Listed below are 11 crystals of space group Pm that contain nitrogen with their mean nearest-neighbour distance, longitudinal speed of sound, transverse speed of sound and shear modulus, as calculated with PET-MAD-S 1.6 in UPET 0.3.1.

| crystal | mean nearest-neighbour distance (Å) | longitudinal speed of sound (km/s) | transverse speed of sound (km/s) | shear modulus (GPa) |
|---|---|---|---|---|
| Al4GaInN6 | 1.910 | 8.61 | 4.92 | 111 |
| Y2ScAl2In3N8 | 2.243 | 7.09 | 3.93 | 100 |
| YSc3Al2N6 | 2.035 | 7.90 | 4.71 | 96 |
| ScAlGa2N4 | 1.927 | 7.89 | 4.26 | 85 |
| ScAl2InN4 | 1.943 | 7.84 | 4.16 | 76 |
| TiSi2Ge3N8 | 1.780 | 8.24 | 4.17 | 75 |
| Ta8CN7 | 2.009 | 5.10 | 2.37 | 69 |
| SiGeSnN4 | 1.816 | 6.87 | 3.65 | 67 |
| Ga3SbN4 | 1.952 | 5.54 | 2.85 | 51 |
| Ca12AsP3N4 | 2.508 | 6.55 | 3.88 | 42 |
| Ga3BiN4 | 1.976 | 5.03 | 2.08 | 32 |

Crystals with a higher longitudinal speed of sound tended to have a higher transverse speed of sound as well. An exception was TiSi2Ge3N8: its longitudinal speed of sound of 8.24 km/s was higher than the 7.90 km/s of YSc3Al2N6, yet its transverse speed of sound, 4.17 km/s, was lower than that of YSc3Al2N6, 4.71 km/s.

No crystal in the table exceeded Al4GaInN6 in transverse speed of sound, which came to 4.92 km/s, and none fell below Ga3BiN4, at 2.08 km/s. Taken separately, the 5 crystals that contain aluminium averaged 4.40 km/s in transverse speed of sound, while the others averaged 3.17 km/s.